## Young's modulus, elastic constant C13 and elastic constant C12 of crystals that contain potassium

11 crystals that contain potassium, Young's modulus, elastic constant C13 and elastic constant C12. All values calculated with PET-OMAD-S in UPET.

<table>
<tr><th>crystal</th><th>structure</th><th>Young's modulus (GPa)</th><th>C13 (GPa)</th><th>C12 (GPa)</th></tr>
<tr><td>K3I2Br</td><td>P4/mmm</td><td>17</td><td>4.56</td><td>4.40</td></tr>
<tr><td>K2PtBr4</td><td>P4/mmm</td><td>17</td><td>6.15</td><td>4.58</td></tr>
<tr><td>KNa2</td><td>P6_3/mmc</td><td>5</td><td>4.76</td><td>5.24</td></tr>
<tr><td>KLiCdTe2</td><td>I-4m2</td><td>20</td><td>9.79</td><td>6.29</td></tr>
<tr><td>KN3</td><td>R-3m</td><td>10</td><td>15.39</td><td>7.68</td></tr>
<tr><td>K4PCl</td><td>R-3m</td><td>14</td><td>7.20</td><td>7.80</td></tr>
<tr><td>KCuO</td><td>I4/mmm</td><td>43</td><td>15.12</td><td>31.69</td></tr>
<tr><td>CsKMgS2</td><td>P-4m2</td><td>27</td><td>18.95</td><td>32.02</td></tr>
<tr><td>KLuS2</td><td>R-3m</td><td>50</td><td>28.74</td><td>35.24</td></tr>
<tr><td>KYAg10</td><td>P6/mmm</td><td>80</td><td>56.90</td><td>54.91</td></tr>
<tr><td>K2W3O9</td><td>P-3m1</td><td>319</td><td>157.82</td><td>119.18</td></tr>
</table>

The highest Young's modulus belongs to K2W3O9, at 319 GPa. The lowest belongs to KNa2, at 5 GPa. In most cases, the higher the elastic constant C12, the higher the Young's modulus. KN3 and K3I2Br depart from this. The elastic constant C12 of KN3 is higher (7.68 GPa against 4.40 GPa), but its Young's modulus is lower (10 GPa against 17 GPa).